### Crystals that contain nickel: calculated formation energy and maximum atomic spin moment

For this part of the work we calculated the formation energy and maximum atomic spin moment of 10 crystals that contain nickel, using PBE as implemented in VASP 6.6.1, and the results are collected in the table below. The mean atomic mass in the table is not a result of the calculations but follows directly from the formula.

| crystal | formation energy (eV/atom) | max. spin moment of an atom (μB) | mean atomic mass (u) |
|---|---|---|---|
| Fe3CoNiPd (P4mm) | 0.031 | 2.91 | 65 |
| FeNiCuPd (Pmm2) | 0.017 | 3.15 | 71 |
| Co2Ni2PdPt3 (Pmm2) | -0.038 | 1.95 | 116 |
| Al3CdNi12 (P4/mmm) | -0.288 | 0.33 | 56 |
| TaNiGe (Pnma) | -0.424 | 0.00 | 104 |
| La2CoNiBi (Pbam) | -0.444 | 0.93 | 121 |
| NbNiAs (Pnma) | -0.529 | 0.00 | 76 |
| BaFe3Ni6P5 (P6_3/mmc) | -0.626 | 0.09 | 54 |
| Hf3Ni2RuGe3 (Amm2) | -0.689 | 0.00 | 108 |
| HfNi4P2 (P4_2/mnm) | -0.778 | 0.00 | 68 |

The table suggests that a larger maximum atomic spin moment goes, more often than not, with a higher formation energy. Against this trend, BaFe3Ni6P5 combines a larger maximum atomic spin moment than TaNiGe (0.09 μB versus 0.00 μB) with a formation energy that is lower (-0.626 eV/atom versus -0.424 eV/atom). For the rest of the table the mean maximum atomic spin moment is 0.19 μB, whereas for the 3 crystals that contain palladium it is 2.67 μB.